Calculations with PBE+D4 in CP2K gave the effective electron mass, elastic constant C12, elastic constant C11 and shear modulus shown here. The set covers 6 crystals that contain lithium.

```
crystal,structure,electron mass (mₑ),C12 (GPa),C11 (GPa),shear modulus (GPa)
Li2O,antifluorite,0.518,18.9,208.32,71.6
Li2S,antifluorite,0.402,21.0,89.10,35.2
Li4SeS,R-3m,0.432,18.4,78.59,30.5
Li2Se,antifluorite,0.374,19.7,70.84,28.3
Li2Te,antifluorite,0.349,17.6,49.29,19.6
Li2CdSiSe4,I-4,0.258,27.2,50.83,14.8
```

Top of the range in effective electron mass: Li2O, 0.518 mₑ. Bottom: Li2CdSiSe4, 0.258 mₑ. A larger effective electron mass usually goes with a higher shear modulus in this table. Not all pairs follow the trend. Li4SeS has a larger effective electron mass than Li2S (0.432 mₑ vs. 0.402 mₑ). Its shear modulus is lower, though: 30.5 GPa vs. 35.2 GPa. One element changes down a group: Li2O 0.518 mₑ, Li2S 0.402 mₑ, Li2Se 0.374 mₑ, Li2Te 0.349 mₑ. The effective electron mass falls at each step.